## Ionisation energy, electron affinity and minimum direct gap for a set of films that contain silicon

Below are the ionisation energy, electron affinity and minimum direct gap of 8 films that contain silicon. The values are results of HSE06@PBE calculations carried out with GPAW. The geometries were taken from earlier relaxations with PBEsol.

```
crystal        crystal structure                               film  ionisation energy (eV)  electron affinity (eV)  minimum direct gap (eV)
Si4Br(111)                     –  13 Å, H-capped, Br at the surface                    5.67                   4.197                    2.316
SiGe2(11-20)                P3m1                    4.0 Å, H-capped                    5.36                   2.556                    2.805
ZnSiN2(11-20)               P3m1                              4.6 Å                    6.56                   4.025                    2.533
SiO2(100)                   P2_1                              4.4 Å                    9.72                   2.357                    7.364
Si2Sn(11-20)                P3m1                    8.2 Å, H-capped                    4.98                   3.209                    1.770
SiGeO4(010)                   Pc                              7.1 Å                    9.39                   4.442                    4.958
Y2Si2O7(110)                C2/m                             16.1 Å                    7.70                   1.719                    5.984
Si2Ge(11-20)               P-3m1                    5.8 Å, H-capped                    5.16                   3.048                    2.114
```

The minimum direct gap is largest for SiO2(100) (7.364 eV) and smallest for Si2Sn(11-20) (1.770 eV). Crystals with a larger minimum direct gap mostly also have a higher ionisation energy. This does not hold for SiGe2(11-20) and Si4Br(111): SiGe2(11-20) has the larger minimum direct gap of the two, 2.805 eV compared with 2.316 eV, while its ionisation energy of 5.36 eV is lower than the 5.67 eV of Si4Br(111). Averaged over the 3 crystals that contain oxygen, the minimum direct gap is 6.102 eV, compared with 2.308 eV for the remaining crystals.